Summary of Young's modulus and elastic constant C12 for crystals of four elements

Calculated values of Young's modulus and elastic constant C12 are given below for 9 crystals of four elements. All were obtained with SevenNet-l3i5 in SevenNet.

| crystal | structure | Young's modulus (GPa) | C12 (GPa) |
|---|---|---|---|
| ZrTaNb2N4 | P3m1 | 380.92 | 223.02 |
| Ti2VCN2 | P3m1 | 379.31 | 196.84 |
| ZrNbCN | P3m1 | 358.11 | 190.60 |
| CoNiPt2Si8 | R3m | 56.19 | 129.68 |
| Ba2TiCrO6 | P4/mmm | 206.45 | 110.81 |
| Y2ScBN4 | I4/mmm | 195.24 | 71.00 |
| HfCu2HgS4 | I-42m | 40.26 | 58.78 |
| CoPtSeO | R3m | 77.54 | 44.39 |
| Li3SbTe3S | R3m | 13.52 | 9.51 |

At the ends of the range of the elastic constant C12 stand ZrTaNb2N4 (223.02 GPa) and Li3SbTe3S (9.51 GPa). The elastic constant C12 and the Young's modulus tend to rise together, with a higher elastic constant C12 usually accompanied by a higher Young's modulus. The tendency does not hold for CoNiPt2Si8 compared with Y2ScBN4. With elastic constant C12 values of 129.68 GPa and 71.00 GPa, their Young's moduli are 56.19 GPa and 195.24 GPa, so the Young's modulus of CoNiPt2Si8 is lower. Among the 4 crystals that contain nitrogen, the elastic constant C12 averages 170.37 GPa, against 70.63 GPa among the others.

It should be kept in mind that some of these crystals are known only from calculations. Whether all of them can be made is not shown here.